### The Drude plasma energy, electron mean free path at 300 K, density and density of states near the Fermi level of crystals that contain nitrogen

The following data cover 18 crystals that contain nitrogen. Their Drude plasma energy, electron mean free path at 300 K, density and density of states near the Fermi level were calculated with r2SCAN, using the unnamed code.

```
crystal    structure  Drude plasma energy (eV)  electron mean free path at 300 K (nm)  density (g/cm³)  DOS within 0.2 eV of the Fermi level (states/eV per atom)
Ti2InN           R3m                     3.380                                   5.41             6.51                                                      0.554
WMoN             R3m                     4.544                                   3.51            13.54                                                      0.524
TiTa2N3         Amm2                     3.269                                   3.74            11.96                                                      0.492
Ta2Nb2CN        P3m1                     5.243                                   6.31            11.57                                                      0.381
Ti2CN          P-6m2                     4.304                                   7.32             4.38                                                      0.350
Ta2WN3          Amm2                     4.269                                   3.93            15.40                                                      0.350
VW2CN2          Amm2                     4.345                                   7.48            13.01                                                      0.349
TaMo2CN2        P3m1                     3.982                                   5.24            10.95                                                      0.320
ZrHfN2        P4/mmm                     9.108                                   4.55            10.46                                                      0.307
Zr2CN          P-3m1                     4.378                                   5.31             6.88                                                      0.300
ZrTiCN           R3m                     6.097                                   6.63             6.12                                                      0.296
Ti3C2N        I4/mmm                     5.323                                   8.87             5.08                                                      0.250
Hf3CN2          Immm                     7.188                                   7.94            13.39                                                      0.244
Zr3C2N        I4/mmm                     5.389                                   9.88             6.77                                                      0.208
Hf3C2N        I4/mmm                     5.787                                  11.75            13.01                                                      0.181
Zr3C2N         P-3m1                     5.173                                  13.95             6.76                                                      0.167
Ta2NbN3        P-62m                     3.175                                  30.67            12.09                                                      0.107
AlGa2AsN2       P3m1                     2.537                                  17.51             5.21                                                      0.086
```

Within this set of crystals, the density of states near the Fermi level cannot be read off from the Drude plasma energy. For the 3 crystals that contain hafnium, the Drude plasma energy averages 7.361 eV. The remaining entries average 4.361 eV.